# Formation energy and volume per atom across crystals of four elements

For 8 crystals of four elements, I ran PBE+D3(BJ) calculations in VASP and collected the formation energy and volume per atom in the table below. The mean atomic mass is not a calculated result. It follows directly from the chemical formula.

| crystal | structure | formation energy (eV/atom) | mean atomic mass (u) | volume per atom (Å³) |
|---|---|---|---|---|
| YNbAs2Cl2 | P-6m2 | −0.5675 | 67.1 | 21.10 |
| Ga5In3Te3Se5 | P3m1 | −0.3911 | 91.9 | 28.21 |
| TaMoTe2S2 | Cm | −0.6412 | 99.4 | 21.43 |
| CaLi2ZrO4 | P-3m1 | −2.6116 | 26.1 | 12.95 |
| Hf2W2TeSe7 | P3m1 | −0.7439 | 117.1 | 22.43 |
| Bi4P2Te5Se | P3m1 | −0.0843 | 134.6 | 29.11 |
| Ti2WMoS8 | P3m1 | −1.1055 | 52.7 | 17.79 |
| ZrSn4TeSe9 | P3m1 | −0.5265 | 93.6 | 25.88 |

The volume per atom ranges from 12.95 Å³ for CaLi2ZrO4 up to 29.11 Å³ for Bi4P2Te5Se. There is a tendency for the volume per atom to be larger where the formation energy is higher. YNbAs2Cl2 and Hf2W2TeSe7 go against this: the formation energy of YNbAs2Cl2 is higher (−0.5675 eV/atom against −0.7439 eV/atom), yet its volume per atom is smaller (21.10 Å³ against 22.43 Å³). Of these crystals, 5 contain tellurium. Their mean volume per atom is 25.41 Å³, while the others have a mean of 17.28 Å³.